Calculated effective hole mass, effective electron mass and minimum direct gap of crystals of four elements

The table lists the effective hole mass, effective electron mass and minimum direct gap of 10 crystals of four elements, calculated with rSCAN in Quantum ESPRESSO 7.5. The geometries come from a prior relaxation with r2SCAN. The mean atomic mass is taken from the formulas. It is not an output of the calculations.

| crystal | hole mass (mₑ) | electron mass (mₑ) | minimum direct gap (eV) | mean atomic mass (u) |
|---|---|---|---|---|
| MgTi2ZnO6 (C2/c) | 3.501 | 2.56 | 4.16 | 28 |
| TaNb2VO10 (Pm) | 2.150 | 1.99 | 1.61 | 41 |
| HfTi2SiO8 (Pm) | 1.875 | 1.11 | 2.21 | 36 |
| Ba3CaTa2O9 (P6_3/mmc) | 2.817 | 0.94 | 3.91 | 64 |
| CaHfAl2O6 (R32) | 0.961 | 0.86 | 4.27 | 37 |
| BaCaTi2O6 (Amm2) | 1.282 | 0.72 | 2.89 | 37 |
| ScAg3Cl4F2 (I4/mmm) | 2.117 | 0.58 | 3.15 | 55 |
| La2ScAlO6 (I4/m) | 1.001 | 0.57 | 3.92 | 45 |
| Na2TaNbS6 (R3) | 0.961 | 0.54 | 1.28 | 51 |
| YScAl2N4 (Cm) | 0.534 | 0.40 | 2.18 | 30 |

The effective electron mass is usually larger where the effective hole mass is larger. Compared with CaHfAl2O6, ScAg3Cl4F2 has a larger effective hole mass (2.117 mₑ versus 0.961 mₑ) and yet a smaller effective electron mass (0.58 mₑ versus 0.86 mₑ).

MgTi2ZnO6 has the largest effective electron mass (2.56 mₑ) and YScAl2N4 the smallest effective electron mass (0.40 mₑ). Averaged over the 7 crystals that contain oxygen, the effective electron mass is 1.25 mₑ, against 0.51 mₑ for the rest.